For 8 crystals of space group R-3m that contain tellurium, the density, formation energy and lattice parameter a were calculated with LDA using SIESTA, and the values are given below. The values of mean atomic mass were obtained from the formula, not from the calculations.

```
crystal      density (g/cm³)  formation energy (eV/atom)   a (Å)  mean atomic mass (u)
Pb4P2Te2S5              6.95                       -0.45  3.9798                 100.5
Sn5Te3Se2               6.51                       -0.37  4.3503                 113.4
As8Te9                  6.49                       -0.01  4.0519                 102.8
Pb4Sb2Te2S5             7.19                       -0.57  4.1485                 114.4
Bi8Te9                  8.28                       -0.20  4.4060                 165.9
As4Te3                  6.43                        0.01  4.0167                  97.5
Pb4Bi2Te2S5             7.84                       -0.61  4.1887                 127.9
Pb4As2Te2S5             7.15                       -0.51  4.0485                 107.2
```

For Bi8Te9 a lattice parameter a of 4.4060 Å was obtained, the largest in the set, and for Pb4P2Te2S5 one of 3.9798 Å, the smallest. Crystals with a larger lattice parameter a tend to have a higher mean atomic mass as well. This tendency is not followed by Sn5Te3Se2 and Pb4Sb2Te2S5. Although Sn5Te3Se2 has the larger lattice parameter a (4.3503 Å, compared with 4.1485 Å for Pb4Sb2Te2S5), its mean atomic mass of 113.4 u is lower than the 114.4 u of Pb4Sb2Te2S5. A mean lattice parameter a of 4.0390 Å is found for the 3 crystals that contain arsenic, compared with 4.2147 Å for the rest. The lattice parameter a is seen to rise at every step of the series Pb4P2Te2S5 3.9798 Å, Pb4As2Te2S5 4.0485 Å, Pb4Sb2Te2S5 4.1485 Å, Pb4Bi2Te2S5 4.1887 Å, in which a single element is replaced by the next one down its group.